### Minimum direct gaps calculated for crystals that contain silicon

The minimum direct gaps shown here were obtained from LDA calculations in Quantum ESPRESSO for 16 crystals that contain silicon. Before these calculations, all structures had been relaxed with PBE. The mean atomic mass in the table was not a result of the calculations but followed directly from the formula of each crystal.

| crystal | mean atomic mass (u) | minimum direct gap (eV) |
|---|---|---|
| ZrHf2SiSe8 (Cm) | 92 | 0.621 |
| Cs2BaSi4 (Ima2) | 74 | 1.147 |
| RuSi (P2_13) | 65 | 0.314 |
| Si5Sn (P31m) | 43 | 0.335 |
| BaNa2Si4 (Ima2) | 42 | 1.102 |
| ZrSiC2 (R3m) | 36 | 0.977 |
| SnSiO4 (Cmmm) | 35 | 1.716 |
| Si3PbO8 (Cmmm) | 35 | 1.431 |
| Si7Ge (P-43m) | 34 | 0.311 |
| Ga2SiGeO7 (Cm) | 32 | 2.430 |
| Si3Ge3N8 (Imm2) | 30 | 1.934 |
| Si4SnC5 (I-4m2) | 29 | 1.190 |
| Si3N4 (Fd-3m) | 20 | 3.243 |
| Si2N2O (Cmc2_1) | 20 | 4.765 |
| SiO2 (I-4) | 20 | 5.497 |
| SiO2 (P6_222) | 20 | 5.507 |

At the top end, the minimum direct gap of SiO2 (P6_222) was 5.507 eV. At the bottom end was Si7Ge, with a minimum direct gap of 0.311 eV. I found that a higher mean atomic mass usually went together with a smaller minimum direct gap.

The trend was broken by Cs2BaSi4 and Si7Ge: although the mean atomic mass of Cs2BaSi4 (74 u) was higher than that of Si7Ge (34 u), its minimum direct gap (1.147 eV) was larger than that of Si7Ge (0.311 eV). Splitting the table into the 6 crystals that contain oxygen and the rest gave a mean minimum direct gap of 3.558 eV for the first group and 1.117 eV for the second.